### Mean nearest-neighbour distance and maximum atomic spin moment of crystals that contain oxygen

Listed below are the mean nearest-neighbour distance and maximum atomic spin moment of 9 crystals that contain oxygen, as calculated using HSE06 and the unnamed code.

| crystal | mean nearest-neighbour distance (Å) | max. spin moment of an atom (μB) |
|---|---|---|
| La2MnNiO6 (R-3) | 2.01 | 2.820 |
| Sr3NiO4 (Pm-3m) | 2.49 | 1.785 |
| MoO2 (fluorite) | 2.12 | 1.459 |
| La2MnCdO6 (R3) | 2.04 | 2.791 |
| TiVO4 (Pnc2) | 1.87 | 0.864 |
| CaYFe2O5 (P4/mmm) | 2.09 | 3.924 |
| SrRuO3 (cubic perovskite) | 2.12 | 1.244 |
| SrReTeO6 (P312) | 2.02 | 0.709 |
| NiO (R-3m) | 2.09 | 1.700 |

- We find no systematic dependence of the maximum atomic spin moment on the mean nearest-neighbour distance among these crystals.
- Those 3 crystals that contain strontium show a mean maximum atomic spin moment of 1.246 μB, whereas the others show 2.260 μB.
- Comparable values of the mean nearest-neighbour distance (2.04 Å for La2MnCdO6, 2.02 Å for SrReTeO6) are accompanied by distinctly different values of the maximum atomic spin moment (2.791 μB and 0.709 μB).
- The maximum atomic spin moment ranges from 0.709 μB for SrReTeO6 to 3.924 μB for CaYFe2O5.